## Table of band gaps for crystals of three elements

The workflow computed band gaps for 13 crystals of three elements. It used PBE+D3(BJ) as the method and GPAW as the program. The results are collected in the following table. r2SCAN was used for an earlier relaxation of the crystal structures. The chemical formula alone gives the mean atomic mass. It is listed for reference, not as a calculated result.

| crystal | structure | mean atomic mass (u) | band gap (eV) |
|---|---|---|---|
| BiPSe4 | Cmcm | 92.6 | 0.328 |
| KAgBr2 | P-3m1 | 76.7 | 2.135 |
| Ag3PbP7 | P2_1/m | 68.0 | 0.605 |
| GeSnPb4 | P3m1 | 170.0 | 0.000 |
| In2Ag9Au | Cmmm | 116.5 | 0.000 |
| CsPbF3 | cubic perovskite | 79.4 | 2.708 |
| Ga2InSb3 | Imm2 | 103.3 | 0.000 |
| SrHg2Si2 | I4/mmm | 109.0 | 0.000 |
| Cu3AgBr4 | P-43m | 77.3 | 0.443 |
| ZnBe2H6 | C222 | 9.9 | 5.244 |
| GeSn4C3 | Amm2 | 72.9 | 0.000 |
| Ge3Sn3N8 | C2 | 49.0 | 0.549 |
| K2SnCl6 | P4/mnc | 45.5 | 2.759 |

Sorting by mean atomic mass gives a rough picture of the band gap. Crystals with a higher mean atomic mass mostly have a smaller band gap. Compare BiPSe4 with GeSn4C3. The mean atomic mass is 92.6 u for BiPSe4 and 72.9 u for GeSn4C3, so it is higher for BiPSe4. The band gap is 0.328 eV for BiPSe4 and 0.000 eV for GeSn4C3, which is larger for BiPSe4.